Computed defect formation energy, outward shift of the neighbours and maximum shift of a host atom of point defects in crystals that contain nitrogen

I computed defect formation energy, outward shift of the neighbours and maximum shift of a host atom for 13 point defects in crystals that contain nitrogen with PET-MAD-S 1.6, using UPET 0.3.1. The results are in the table.

| crystal | crystal structure | defect | defect formation energy (eV) | mean outward shift of neighbours (Å) | max. shift of a host atom (Å) |
|---|---|---|---|---|---|
| ZrTi3N4 | Pm-3m | Ti-on-Zr antisite, cell of 32 atoms | -0.5 | -0.05 | 0.1 |
| Hf3NbN4 | Pm-3m | N vacancy (next to 6 Hf), cell of 31 atoms | 3.2 | -0.03 | 0.0 |
| Zr2TaNbN4 | P-6m2 | Ta-on-Nb antisite, cell of 32 atoms | 0.0 | -0.02 | 0.0 |
| ZrHf2Ti2N5 | C2/m | Hf-on-Ti antisite, cell of 30 atoms | 0.0 | 0.02 | 0.1 |
| Hf2Ti2CN3 | P4/mmm | N vacancy (next to 4 Hf and 2 Ti), cell of 31 atoms | 3.5 | 0.02 | 0.0 |
| ScAl2InN4 | R3m | In-on-Sc antisite, cell of 32 atoms | 4.9 | 0.04 | 0.0 |
| Zr2CN | P4/nmm | N vacancy, cell of 31 atoms | 3.5 | 0.05 | 0.1 |
| WN | WC type | N vacancy, cell of 35 atoms | 0.6 | 0.05 | 0.1 |
| TaMoCN | P-6m2 | C vacancy, cell of 31 atoms | 1.4 | 0.07 | 0.1 |
| HfTi2CN2 | P-3m1 | C vacancy, cell of 23 atoms | 1.8 | 0.09 | 0.1 |
| TaNb3N4 | Cm | Nb vacancy (site 2 of 3), cell of 23 atoms | 2.6 | 0.12 | 0.1 |
| Zr3HfN4 | Imm2 | Hf vacancy, cell of 31 atoms | 4.5 | 0.12 | 0.1 |
| ScAlN2 | C2/m | Al vacancy, +1% biaxial strain in the (11-20) plane, cell of 35 atoms | 8.6 | 0.16 | 0.2 |

Crystals with a larger outward shift of the neighbours mostly have a larger maximum shift of a host atom too. The In-on-Sc antisite in ScAl2InN4 and the Ti-on-Zr antisite in ZrTi3N4 go against this. The In-on-Sc antisite in ScAl2InN4 has the larger outward shift of the neighbours (0.04 Å against -0.05 Å), yet its maximum shift of a host atom is smaller: 0.0 Å against 0.1 Å. The outward shift of the neighbours ranges from -0.05 Å for the Ti-on-Zr antisite in ZrTi3N4 to 0.16 Å for the Al vacancy in ScAlN2. Neutral defects only. Each energy is for atoms exchanged with the pure elements.